### Data on bulk modulus, Grüneisen parameter and linear thermal expansion coefficient at 300 K for crystals of the CsCl type

Calculations with LDA in Quantum ESPRESSO 7.5 give the bulk modulus, Grüneisen parameter and linear thermal expansion coefficient at 300 K of 11 crystals of the CsCl type, collected in the table.

| crystal | bulk modulus (GPa) | Grüneisen parameter at 300 K | linear thermal expansion at 300 K (×10⁻⁶/K) |
|---|---|---|---|
| VW | 279.11 | 1.67 | 5.6 |
| FeSi | 273.87 | 2.05 | 8.7 |
| MnSi | 261.71 | 2.23 | 10.1 |
| NbMo | 244.22 | 1.57 | 5.2 |
| AlRh | 226.85 | 1.97 | 8.3 |
| AlCo | 210.07 | 1.67 | 8.7 |
| AlNi | 184.30 | 1.97 | 11.5 |
| YHg | 81.14 | 1.73 | 12.5 |
| LaTl | 60.18 | 1.52 | 12.1 |
| YMg | 46.23 | 1.22 | 14.0 |
| CaTl | 43.03 | 1.58 | 18.9 |

At the extremes of bulk modulus lie VW, with 279.11 GPa, and CaTl, with 43.03 GPa. Crystals with a larger linear thermal expansion coefficient at 300 K tend to have a lower bulk modulus. FeSi departs from this trend: its linear thermal expansion coefficient at 300 K of 8.7 ×10⁻⁶/K exceeds the 5.2 ×10⁻⁶/K of NbMo, yet its bulk modulus of 273.87 GPa is higher than the 244.22 GPa of NbMo. The comparison of MnSi with AlRh shows the same kind of deviation, as MnSi has a larger linear thermal expansion coefficient at 300 K, 10.1 ×10⁻⁶/K compared with 8.3 ×10⁻⁶/K, and nevertheless a higher bulk modulus, 261.71 GPa compared with 226.85 GPa.